The table below lists the Grüneisen parameter, elastic constant C11, shear modulus and entropy at 298 K of 17 crystals of two elements, all calculated with PET-OMAD-S in UPET 0.3.1.

\begin{tabular}{lrrrr}
\hline
crystal & Grüneisen parameter at 300 K & C11 (GPa) & shear modulus (GPa) & entropy at 298 K (J/(K·mol of atoms)) \\
\hline
Si3Ge (P3m1) & 0.26 & 149 & 47.81 & 23.54 \\
Si5Ge3 (P-4m2) & 0.50 & 150 & 47.40 & 24.49 \\
Si3Sn (R3m) & 0.54 & 120 & 34.45 & 26.27 \\
ZnSe (zinc blende) & 0.75 & 85 & 27.90 & 36.23 \\
SiC7 (P-43m) & 0.86 & 671 & 309.87 & 4.54 \\
CaSi2 (P4\_332) & 1.25 & 74 & 13.08 & 27.34 \\
Al2O3 (R-3c) & 1.32 & 459 & 152.72 & 10.51 \\
LiPd (WC type) & 1.35 & 192 & 40.73 & 27.39 \\
Al4Cu (I4/mmm) & 1.44 & 141 & 35.14 & 28.87 \\
WP (I4\_1md) & 1.60 & 367 & 97.81 & 25.43 \\
Be5Pt (F-43m) & 1.61 & 371 & 143.23 & 14.43 \\
SrAl2 (cubic Laves) & 1.70 & 98 & 35.79 & 33.17 \\
BeRh (CsCl type) & 1.89 & 371 & 105.04 & 22.06 \\
PtRu2 (CdI2 type) & 2.30 & 556 & 155.55 & 32.06 \\
Pt3Sn (Cu3Au type) & 2.68 & 269 & 61.08 & 43.32 \\
Pd3Pb (Cu3Au type) & 2.76 & 197 & 50.86 & 41.42 \\
CuAu3 (Cu3Au type) & 3.08 & 190 & 34.57 & 44.42 \\
\hline
\end{tabular}

The elastic constant C11 ranges from 74 GPa for CaSi2 up to 671 GPa for SiC7. If we compare two crystals, the one with the higher elastic constant C11 will in most cases also have the higher shear modulus. LiPd and Si3Ge go against the tendency. Although the elastic constant C11 of LiPd is higher (192 GPa versus 149 GPa), its shear modulus is lower than that of Si3Ge (40.73 GPa versus 47.81 GPa). The 3 crystals that contain platinum have a mean elastic constant C11 of 399 GPa, the others one of 233 GPa.